The table below gathers 6 sheets that contain sulfur and gives their interlayer binding energy and work function, all calculated with PBE+D3(BJ) in VASP 6.6.1.

```
crystal                          form  binding energy of the two layers (J/m²)  work function (eV)
TaS2     turned 180°, S over a hollow                                     0.55                 5.9
NbS2        parallel, S over a hollow                                     0.52                 6.1
TiS2           turned 180°, S over Ti                                     0.45                 5.8
HfTeS          turned 180°, S over Hf                                     0.41                 5.2
Ta2SiS2         turned 180°, S over S                                     0.39                 5.1
MnS2               parallel, S over S                                     0.26                 5.7
```

- There is a general trend linking the two properties. Crystals whose interlayer binding energy is higher mostly have a work function that is larger too.
- The trend does not always hold. TaS2 has a higher interlayer binding energy than NbS2 (0.55 J/m² against 0.52 J/m²), yet its work function is smaller: 5.9 eV compared with 6.1 eV.
- Ta2SiS2 has the smallest work function in the table (5.1 eV), and NbS2 the largest (6.1 eV).